Listed in the table are the maximum gap near the Fermi level and substitution energy of 17 nitrogen-doped crystals, computed with PBEsol using the VASP 6.6.1 code.

```
crystal     crystal structure                                                               defect  max. gap near the Fermi level (eV)  substitution energy (eV)
ThO2                   I4/mmm     N-doped, −2% biaxial strain in the (001) plane, cell of 24 atoms                                 3.7                      5.76
ZrTiO4                 Pmc2_1                                            N-doped, cell of 24 atoms                                 2.3                      5.59
YIO                         –                                     N-doped, sheet, cell of 24 atoms                                 3.5                      5.53
HfO2                 P4_2/mnm                                            N-doped, cell of 24 atoms                                 2.9                      5.47
TiO2                       C2                                            N-doped, cell of 24 atoms                                 2.2                      5.44
ScAl3O6                    R3                                            N-doped, cell of 40 atoms                                 3.7                      5.36
Zr2HfGeO8                 I-4                                            N-doped, cell of 24 atoms                                 2.7                      5.32
MgZnO2                   R-3m  N-doped, −1.5% biaxial strain in the (0001) plane, cell of 52 atoms                                 2.3                      5.17
Ta3NbO10                 Amm2                                            N-doped, cell of 28 atoms                                 1.2                      5.07
Ba3ZrSn2O9             P4/mmm                                            N-doped, cell of 30 atoms                                 0.5                      5.04
AlGaO3                     R3                                            N-doped, cell of 40 atoms                                 2.5                      5.04
Nb2O5                    Pbam                                            N-doped, cell of 28 atoms                                 1.2                      4.97
Ga3InCd2O8               R-3m                                            N-doped, cell of 28 atoms                                 0.7                      4.87
Si3GeO8                  Cmmm                                            N-doped, cell of 48 atoms                                 3.2                      4.59
Cd2SeS                    R3m                                            N-doped, cell of 28 atoms                                 0.5                      3.59
Cu2O                 P4_2/nnm   N-doped, +0.8% biaxial strain in the (001) plane, cell of 24 atoms                                 0.5                      2.35
Al2AsP                    R3m                                            N-doped, cell of 28 atoms                                 1.0                     −0.30
```

The maximum gap near the Fermi level follows the substitution energy fairly well here. In most pairs of crystals, the one with the higher substitution energy also has the larger maximum gap near the Fermi level. N-doped TiO2 and N-doped Si3GeO8 are an example that does not fit. Although the substitution energy of N-doped TiO2 is higher (5.44 eV, versus 4.59 eV for N-doped Si3GeO8), its maximum gap near the Fermi level is smaller (2.2 eV, versus 3.2 eV). We treat every defect as neutral, and the defect energies assume that atoms are exchanged with the pure elements.